**Band gap, mean nearest-neighbour distance and density in a set of crystals that contain sodium**

Here we have calculated the band gap, mean nearest-neighbour distance and density for 9 crystals that contain sodium, using vdW-DF-C09 as the method and SIESTA 5.4.2 as the program, and collected the results in a table. The mean atomic mass is listed only for comparison, since it can be found from the formula without any calculation.

| crystal | band gap (eV) | mean atomic mass (u) | mean nearest-neighbour distance (Å) | density (g/cm³) |
|---|---|---|---|---|
| NaClO3 (P2_1/m) | 4.5 | 21.3 | 1.718 | 2.6 |
| NaCl (rock salt) | 5.2 | 29.2 | 2.805 | 2.2 |
| Na2S (antifluorite) | 2.5 | 26.0 | 2.832 | 1.9 |
| NaBiSe2 (R-3m) | 1.2 | 97.5 | 2.977 | 6.1 |
| NaScO2 (R-3m) | 4.0 | 25.0 | 2.202 | 3.6 |
| NaLaTi2O6 (P4/mmm) | 2.0 | 35.4 | 2.082 | 5.0 |
| NaNbO3 (R3c) | 2.5 | 32.8 | 2.004 | 4.6 |
| Na2La2SbCl5 (I4/mmm) | 0.0 | 62.3 | 2.871 | 3.2 |
| NaTi2BiO6 (P4/mmm) | 2.0 | 42.4 | 2.082 | 6.0 |

Reading down the column, we find that the band gap is largest for NaCl, at 5.2 eV, and smallest for Na2La2SbCl5, at 0.0 eV. In most cases, the crystal with the higher mean atomic mass of a pair is also the one whose band gap is smaller, so one property tends to fall as the other rises. The comparison of NaCl with NaScO2 goes against the trend. Although NaCl has the higher mean atomic mass of the two, 29.2 u rather than 25.0 u, its band gap is larger: 5.2 eV against 4.0 eV.